Listed here are 8 crystals of two elements with their effective hole mass, density and maximum zone-centre phonon frequency without LO shift. These are calculated values, obtained with PBE in VASP 6.6.1, not measurements. The mean atomic mass is not a result of the calculations. It follows directly from the chemical formula.

```
crystal    structure  hole mass (mₑ)  mean atomic mass (u)  density (g/cm³)  max. phonon at Γ, no LO shift (cm⁻¹)
WSe3          P4/ncc           1.109                   105             5.32                                340.84
TiO2        I4_1/amd           1.478                    27             3.78                                602.44
Cs3Sb          Fm-3m           0.763                   130             4.23                                 64.93
BAs      zinc blende           0.231                    43             5.10                                678.67
Si3Ge         Pmn2_1           0.229                    39             3.08                                480.97
AgBr     zinc blende           0.581                    94             4.97                                 96.65
ZnTe          P6_3mc           0.190                    96             5.42                                186.21
CuBr     zinc blende           0.445                    72             5.08                                118.15
```

Among these crystals the maximum zone-centre phonon frequency without LO shift is highest for BAs and lowest for Cs3Sb, with values of 678.67 cm⁻¹ and 64.93 cm⁻¹. The mean atomic mass and the maximum zone-centre phonon frequency without LO shift tend to run in opposite directions here. Where the mean atomic mass is higher, the maximum zone-centre phonon frequency without LO shift is mostly lower. One exception is WSe3. Its mean atomic mass is higher than that of AgBr (105 u against 94 u), yet its maximum zone-centre phonon frequency without LO shift is higher (340.84 cm⁻¹ against 96.65 cm⁻¹). Volumes from PBE are usually a little larger than measured ones, which makes the densities slightly too low.